### Calculated longitudinal speed of sound, Debye temperature and Young's modulus of crystals that contain hafnium

Calculations with MACE-MPA-0 in MACE give the longitudinal speed of sound, Debye temperature and Young's modulus of the 9 crystals that contain hafnium listed in the table below.

```
crystal               longitudinal speed of sound (km/s)  elastic Debye temperature (K)  Young's modulus (GPa)
HfTiTa4Nb4C10 (P2/m)                                7.55                            641                    502
ZrHf2CN2 (I4/mmm)                                   6.64                            554                    414
Hf2V2WC5 (R-3m)                                     7.09                            605                    448
CaHfAl2O6 (P4/mmm)                                  7.51                            671                    292
ZrHf3N4 (P4/mmm)                                    6.07                            474                    329
HfWN (P3m1)                                         4.40                            272                    158
Zr4HfSe10 (R-3m)                                    4.53                            295                    107
Ba2CaHf3O9 (P4/mmm)                                 6.09                            465                    226
ZrHfTi2N4 (P2/m)                                    7.21                            595                    325
```

The highest Young's modulus in the table belongs to HfTiTa4Nb4C10 (502 GPa), the lowest to Zr4HfSe10 (107 GPa). As a broad tendency, the crystals with the higher Young's modulus are also those with the higher Debye temperature, but the tendency admits exceptions. One departure from the rule is found in ZrHf2CN2, whose Young's modulus of 414 GPa is higher than the 292 GPa of CaHfAl2O6, while its Debye temperature of 554 K is lower than the 671 K of CaHfAl2O6. If we separate the 3 crystals that contain carbon from the rest, the mean Young's modulus is 455 GPa in the first group and 240 GPa in the second.